### Surface energy, density of states near the Fermi level and work function for a set of films with (001) faces: calculated values

The table below lists the surface energy, density of states near the Fermi level and work function of 11 films with (001) faces, calculated with PBEsol in GPAW.

| crystal | crystal structure | film | surface energy (J/m²) | DOS within 0.2 eV of the Fermi level (states/eV per atom) | work function (eV) |
|---|---|---|---|---|---|
| FeB(001) | Cmcm | 5.9 Å | 3.44 | 0.79 | 5.081 |
| Fe2C(001) | Pnnm | 7.0 Å | 2.96 | 0.87 | 4.624 |
| NbPdSi(001) | Pnma | 7.4 Å | 2.51 | 0.82 | 4.344 |
| ZrRuP(001) | Pnma | 3.6 Å | 2.37 | 0.66 | 3.382 |
| HfNi(001) | Cmcm | 10.0 Å | 2.25 | 0.78 | 4.128 |
| Ta2NbSi2Ge4(001) | C222 | 20.0 Å | 2.06 | 0.58 | 4.399 |
| Ni2SiGe(001) | P2_1 | 9.2 Å | 0.98 | 0.31 | 4.617 |
| NbS2(001) | rutile | 9.9 Å | 0.94 | 0.42 | 4.937 |
| ScS(001) | rock salt | 12.9 Å | 0.59 | 0.51 | 2.914 |
| GaMo4S8(001) | F-43m | 9.7 Å | 0.52 | 0.41 | 5.031 |
| MgPb(001) | Pmma | 16.0 Å | 0.48 | 0.48 | 3.905 |

In general, the density of states near the Fermi level is higher where the surface energy is higher, with some exceptions. One departure from the trend concerns Ni2SiGe(001) and MgPb(001). With a surface energy of 0.98 J/m², Ni2SiGe(001) lies above MgPb(001) at 0.48 J/m², but its density of states near the Fermi level, 0.31 states/eV per atom, is lower than that of MgPb(001), 0.48 states/eV per atom. The 3 crystals that contain sulfur have a mean surface energy of 0.68 J/m², compared with 2.13 J/m² for the remaining ones.